# Defect formation energy, maximum shift of a host atom and outward shift of the neighbours of indium vacancies from calculation

The table lists the defect formation energy, maximum shift of a host atom and outward shift of the neighbours of 16 indium vacancies, calculated with PBEsol in the unnamed plane-wave code.

```
crystal    crystal structure                                      defect  defect formation energy (eV)  max. shift of a host atom (Å)  mean outward shift of neighbours (Å)
GaInTeSe                   –         In vacancy, sheet, cell of 35 atoms                         1.998                          1.284                                 -0.83
Ga2In3As5               Imm2  In vacancy (site 1 of 2), cell of 29 atoms                         2.970                          0.532                                 -0.43
ZnIn2Te4                 I-4  In vacancy (site 1 of 2), cell of 34 atoms                         2.832                          0.508                                 -0.48
GaIn3As4                  Cm  In vacancy (site 3 of 3), cell of 31 atoms                         3.157                          0.508                                 -0.42
AlIn5As6                  Cm  In vacancy (site 2 of 5), cell of 35 atoms                         3.273                          0.486                                 -0.41
InS                     Pnnm                In vacancy, cell of 31 atoms                         3.230                          0.479                                  0.21
In2AsP                 P-4m2                In vacancy, cell of 31 atoms                         3.762                          0.469                                 -0.36
In2CS                   P3m1  In vacancy (4-fold site), cell of 35 atoms                         2.252                          0.400                                  0.40
AlIn2SbP2               Imm2  In vacancy (next to 4 P), cell of 29 atoms                         3.584                          0.351                                 -0.27
In6SbP5                   Cm  In vacancy (site 6 of 6), cell of 35 atoms                         3.701                          0.344                                 -0.29
Ba2In2O5                Ima2  In vacancy (6-fold site), cell of 35 atoms                         7.612                          0.329                                  0.17
BaInBO3F2              P-62c                In vacancy, cell of 47 atoms                         8.324                          0.274                                  0.17
In5CuSe8               F-43m  In vacancy (4-fold site), cell of 27 atoms                         2.848                          0.213                                 -0.15
YInN2                 P4/mmm                In vacancy, cell of 31 atoms                         3.801                          0.206                                  0.20
InN                rock salt                In vacancy, cell of 31 atoms                         4.320                          0.156                                  0.16
YScInN3                 P3m1  In vacancy (site 2 of 2), cell of 35 atoms                         5.268                          0.138                                  0.12
```

The maximum shift of a host atom and the defect formation energy tend to run in opposite directions: a larger maximum shift of a host atom usually comes with a lower defect formation energy. The tendency fails for the In vacancy in In2AsP and the In vacancy in In5CuSe8. Although the In vacancy in In2AsP has the larger maximum shift of a host atom, 0.469 Å against 0.213 Å, its defect formation energy of 3.762 eV is higher than the 2.848 eV of the In vacancy in In5CuSe8. Among these crystals, the defect formation energy is highest for the In vacancy in BaInBO3F2, at 8.324 eV, and lowest for the In vacancy in GaInTeSe, at 1.998 eV. The defects are neutral, and their energies refer to atoms exchanged with the pure elements.